### Crystals that contain titanium compared by density, formation energy and volume per atom

Calculations with r2SCAN in GPAW give the density, formation energy and volume per atom shown here. The set holds 9 crystals that contain titanium.

| crystal | structure | density (g/cm³) | formation energy (eV/atom) | volume per atom (Å³) |
|---|---|---|---|---|
| TiTaNb2Co8 | R3m | 9.96 | −0.05 | 12.312 |
| TiTaAlRu | P4mm | 9.31 | −0.36 | 15.916 |
| Ti2WMoCN | Imm2 | 8.84 | −0.66 | 12.566 |
| Ti2PdPtSi2 | Pmn2_1 | 8.49 | −0.96 | 14.780 |
| TiAlNi2 | Heusler | 6.38 | −0.64 | 12.512 |
| Ba3ZrTi2O9 | P4mm | 6.05 | −3.43 | 13.602 |
| HfTi3Si8 | Amm2 | 5.12 | −0.54 | 14.777 |
| Ti3NbSi8 | Amm2 | 4.43 | −0.51 | 14.396 |
| TiC | P6_3mc | 4.18 | −0.49 | 11.881 |

No clear link between volume per atom and formation energy appears here.